## Table of basal-plane product of resistivity and mean free path, formation energy and mean nearest-neighbour distance for crystals of four elements

This table covers 11 crystals of four elements. For each crystal it gives the basal-plane product of resistivity and mean free path, formation energy and mean nearest-neighbour distance. The values come from calculations with PBEsol, run in Quantum ESPRESSO.

\begin{tabular}{lrrrr}
\hline
crystal & structure & basal-plane product of resistivity and mean free path (×10⁻¹⁶ Ω m²) & formation energy (eV/atom) & mean nearest-neighbour distance (Å) \\
\hline
InBSbN & R3m & 42.58 & 0.0743 & 1.8872 \\
Nb2WCN2 & P3m1 & 28.96 & -0.9155 & 2.1878 \\
HfTaVC2 & R3m & 19.92 & -0.6202 & 2.1455 \\
HfVWC2 & R3m & 15.47 & -0.4747 & 2.1191 \\
Zr2MoC2N & P3m1 & 14.33 & -0.8647 & 2.2338 \\
Al3NiCuIr & P4mm & 14.10 & -0.6055 & 2.5259 \\
TiVMoC2 & R3m & 13.66 & -0.5490 & 2.0724 \\
Zr2HfCN2 & P3m1 & 8.62 & -1.6678 & 2.2739 \\
TiVCN & R3m & 8.04 & -1.1837 & 2.0694 \\
TiNbCN & R3m & 7.18 & -1.2249 & 2.1452 \\
TiTaCN & R3m & 7.01 & -1.2382 & 2.1488 \\
\hline
\end{tabular}

- No crystal in the table has a basal-plane product of resistivity and mean free path above that of InBSbN, which is 42.58 ×10⁻¹⁶ Ω m². None has a basal-plane product of resistivity and mean free path below that of TiTaCN, which is 7.01 ×10⁻¹⁶ Ω m².
- Crystals with a larger basal-plane product of resistivity and mean free path mostly have a higher formation energy as well.
- Compare Nb2WCN2 with TiVMoC2. The basal-plane product of resistivity and mean free path is larger for Nb2WCN2 (28.96 ×10⁻¹⁶ Ω m² against 13.66 ×10⁻¹⁶ Ω m²). The formation energy is lower for Nb2WCN2 (-0.9155 eV/atom against -0.5490 eV/atom). This runs against the tendency.
- In the series TiVCN 8.04 ×10⁻¹⁶ Ω m², TiNbCN 7.18 ×10⁻¹⁶ Ω m², TiTaCN 7.01 ×10⁻¹⁶ Ω m², one element is replaced by the next one down its group. The basal-plane product of resistivity and mean free path decreases with each step.
- 4 crystals in the table contain titanium. Their mean basal-plane product of resistivity and mean free path is 8.97 ×10⁻¹⁶ Ω m². The mean for the other crystals is 20.57 ×10⁻¹⁶ Ω m².